The table lists the elastic constant C44 and bulk modulus of 12 crystals with the half-Heusler structure. All values were calculated with r2SCAN in GPAW.

| crystal | C44 (GPa) | bulk modulus (GPa) |
|---|---|---|
| NbFeP | 113.1 | 218 |
| ZrCoAs | 84.1 | 165 |
| AlGaCu | 62.9 | 104 |
| LuNiSb | 62.2 | 106 |
| ScPdSb | 60.0 | 108 |
| AlGaCo | 51.4 | 131 |
| LiGaGe | 49.8 | 57 |
| YPtBi | 46.1 | 97 |
| YPdBi | 44.1 | 87 |
| LiMgSb | 33.6 | 43 |
| CaMgGe | 25.4 | 45 |
| LiMgAl | 4.3 | 33 |

The elastic constant C44 is highest for NbFeP, with 113.1 GPa. It is lowest for LiMgAl, with 4.3 GPa. Sorting by bulk modulus roughly sorts by elastic constant C44 in the same direction. The match is not exact. AlGaCo has a higher bulk modulus than AlGaCu, at 131 GPa against 104 GPa. Yet its elastic constant C44 is lower, at 51.4 GPa against 62.9 GPa. Averaged over the 3 crystals that contain magnesium, the elastic constant C44 is 21.1 GPa. Averaged over all others, it is 63.7 GPa.